## Results for crystals of three elements: band gaps

Calculations with r2SCAN50 in VASP 6.6.1 give the band gaps of 9 crystals of three elements. The table collects the results. A prior relaxation with HSE06 provided the crystal structures. Unlike the other columns, the mean atomic mass requires no calculation. The formula determines it.

```
crystal,structure,mean atomic mass (u),band gap (eV)
IrSbSe,P2_13,131,4.4
RhSbSe,P2_13,101,3.6
Ga4SbAs3,Pm,78,2.7
Ga4SbAs3,Cmc2_1,78,3.1
ZrSnO4,Pmmm,46,7.3
ZrSnO4,P-42_1m,46,8.1
ZrSnO4,Pmm2,46,7.5
GaCuO2,R-3m,41,5.9
Sc2Ge2O7,C2/m,32,9.8
```

The band gap spans a range from 2.7 eV for Ga4SbAs3 (Pm) to 9.8 eV for Sc2Ge2O7. An inverse trend is visible. Crystals with a larger band gap mostly show a lower mean atomic mass.

IrSbSe is an exception. Its band gap is larger than that of Ga4SbAs3 (Pm) (4.4 eV against 2.7 eV). Yet its mean atomic mass, 131 u, is higher than that of Ga4SbAs3 (Pm), 78 u. The 5 crystals that contain oxygen have a mean band gap of 7.7 eV. For the others, the mean is 3.5 eV.